## Calculated band gap, electron affinity and ionisation energy for films that contain mercury

This table holds band gap, electron affinity and ionisation energy of 8 films that contain mercury. Each value is an SCAN result from VASP 6.6.1. Geometries were taken from r2SCAN relaxations done before these calculations.

```
crystal            crystal structure    film  band gap (eV)  electron affinity (eV)  ionisation energy (eV)
Cd2HgS3(11-20)                  P3m1   6.2 Å          1.667                   4.323                     6.0
Cd2HgTe2S(010)                  Imm2   4.5 Å          1.590                   3.777                     5.4
Cd2HgTeS2(11-20)                P3m1   6.4 Å          1.477                   4.295                     5.8
CdHgS2(11-20)                    R3m   8.3 Å          1.402                   4.642                     6.0
Cd2HgTe2Se(11-20)               P3m1   9.0 Å          1.182                   4.290                     5.5
Hg3TeS2(11-20)                  P3m1   8.8 Å          0.841                   4.599                     5.4
ZnHgTeSe(11-20)                 P3m1  12.9 Å          0.833                   4.654                     5.5
HgSe(110)                zinc blende  17.4 Å          0.203                   5.223                     5.4
```

Band gap and electron affinity tend to move in opposite directions. A larger band gap usually comes with a smaller electron affinity. Against the trend, Cd2HgS3(11-20) has a larger band gap than Cd2HgTe2Se(11-20), 1.667 eV against 1.182 eV, and an electron affinity that is larger, 4.323 eV against 4.290 eV.